The table below lists the distance to the site's neighbours, change in volume per atom and density of states near the Fermi level of 7 point defects in crystals that contain carbon, all calculated with r2SCAN+SOC in the unnamed code.

<table>
<tr><th>crystal</th><th>crystal structure</th><th>defect</th><th>mean distance to neighbours (Å)</th><th>change in volume (%)</th><th>DOS within 0.4 eV of the Fermi level (states/eV per atom)</th></tr>
<tr><td>Sc2C</td><td>CdI2 type</td><td>W-doped, cell of 27 atoms</td><td>2.031</td><td>−2.82</td><td>0.8</td></tr>
<tr><td>Zr2NbC2N</td><td>P-3m1</td><td>Mo-doped, cell of 24 atoms</td><td>2.273</td><td>−0.72</td><td>0.2</td></tr>
<tr><td>Ti2AlC</td><td>P6_3/mmc</td><td>Nb-doped, cell of 32 atoms</td><td>2.146</td><td>0.34</td><td>0.4</td></tr>
<tr><td>NbC</td><td>rock salt</td><td>Sc-doped, cell of 32 atoms</td><td>2.263</td><td>0.38</td><td>0.3</td></tr>
<tr><td>Nb2GaC</td><td>P6_3/mmc</td><td>Hf-doped, cell of 32 atoms</td><td>2.232</td><td>0.59</td><td>0.4</td></tr>
<tr><td>HfC</td><td>rock salt</td><td>Na-doped, cell of 32 atoms</td><td>2.432</td><td>0.69</td><td>0.2</td></tr>
<tr><td>TiC</td><td>rock salt</td><td>Se-doped, cell of 54 atoms</td><td>2.369</td><td>2.50</td><td>0.2</td></tr>
</table>

There is a general tendency for the change in volume per atom to be larger where the distance to the site's neighbours is larger. One deviation concerns Mo-doped Zr2NbC2N and Hf-doped Nb2GaC, where the distance to the site's neighbours is larger for Mo-doped Zr2NbC2N (2.273 Å, compared with 2.232 Å for Hf-doped Nb2GaC) but the change in volume per atom of Mo-doped Zr2NbC2N (−0.72 %) is smaller than that of Hf-doped Nb2GaC (0.59 %). At the upper end of the range of change in volume per atom lies Se-doped TiC with 2.50 %, and at the lower end W-doped Sc2C with −2.82 %.